Calculated density, maximum zone-centre phonon frequency without LO shift and minimum optical phonon frequency for elemental crystals

All values in the following table come from PET-OMAD-S calculations in UPET and give the density, maximum zone-centre phonon frequency without LO shift and minimum optical phonon frequency of 11 elemental crystals.

```
crystal  structure  density (g/cm³)  max. phonon at Γ, no LO shift (cm⁻¹)  min. optical phonon at Γ (cm⁻¹)
Pd            R-3m             12.1                                   197                            63.68
Si             R-3              2.6                                   488                           115.23
Ge        P4_32_12              6.0                                   274                            29.91
Sc             hcp              3.2                                   190                           135.34
Ge        I4_1/amd              6.6                                   172                            75.83
Ir            R-3m             22.7                                   183                           111.23
Zr             hcp              6.7                                   161                            66.16
Ga            Cmce              6.1                                   237                            72.51
Sn        I4_1/amd              7.4                                   130                            40.87
Si            Cmcm              2.2                                   520                            54.57
Sb            R-3m              6.8                                   135                            92.05
```

- The minimum optical phonon frequency ranges from 29.91 cm⁻¹ for Ge (P4_32_12) up to 135.34 cm⁻¹ for Sc.
- The minimum optical phonon frequency does not follow the density in any recognisable pattern across this set.
- Ge (P4_32_12) and Ga match closely in density (6.0 g/cm³ versus 6.1 g/cm³) but are well apart in minimum optical phonon frequency, where Ge (P4_32_12) has 29.91 cm⁻¹ and Ga has 72.51 cm⁻¹.